Crystals of space group R-3c and their band gaps

We look at the band gaps of 9 crystals of space group R-3c. The numbers are calculated, not measured. The method is r2SCAN+rVV10, and the program is the unnamed code. The mean atomic mass follows from the formula, not from the calculations.

```json
[
  {"crystal": "AlH3", "band gap (eV)": 3.1, "mean atomic mass (u)": 8},
  {"crystal": "LiNO3", "band gap (eV)": 3.7, "mean atomic mass (u)": 14},
  {"crystal": "MgCO3", "band gap (eV)": 5.8, "mean atomic mass (u)": 17},
  {"crystal": "ScF3", "band gap (eV)": 7.4, "mean atomic mass (u)": 25},
  {"crystal": "LiNbO3", "band gap (eV)": 3.0, "mean atomic mass (u)": 30},
  {"crystal": "CdCO3", "band gap (eV)": 3.5, "mean atomic mass (u)": 34},
  {"crystal": "LaAlO3", "band gap (eV)": 4.3, "mean atomic mass (u)": 43},
  {"crystal": "InF3", "band gap (eV)": 5.1, "mean atomic mass (u)": 43},
  {"crystal": "Rh2O3", "band gap (eV)": 1.0, "mean atomic mass (u)": 51}
]
```

The mean atomic mass and the band gap show no clear relation in this table. The band gap is largest for ScF3 (7.4 eV). It is smallest for Rh2O3 (1.0 eV). Consider the 6 crystals that contain oxygen. Their band gap averages 3.5 eV. For all other crystals, the average is 5.2 eV.